The following 10 crystals of space group R3m that contain sulfur were calculated with SCAN in VASP 6.6.1. The table gives their band gaps. Geometries come from a prior relaxation with PBE+D3(BJ). The mean atomic mass is not a calculated result but follows directly from the formula.

| crystal | band gap (eV) | mean atomic mass (u) |
|---|---|---|
| Al2SeS | 1.558 | 41 |
| NbS2 | 0.000 | 52 |
| MoS2 | 0.870 | 53 |
| Ga2SeS | 1.394 | 63 |
| MoSeS | 0.780 | 69 |
| TaS2 | 0.000 | 82 |
| WS2 | 1.046 | 83 |
| Sc2HgTe2S2 | 0.279 | 87 |
| Bi3SbS6 | 0.573 | 94 |
| WSeS | 0.974 | 98 |

No consistent trend links the band gap to the mean atomic mass across these crystals.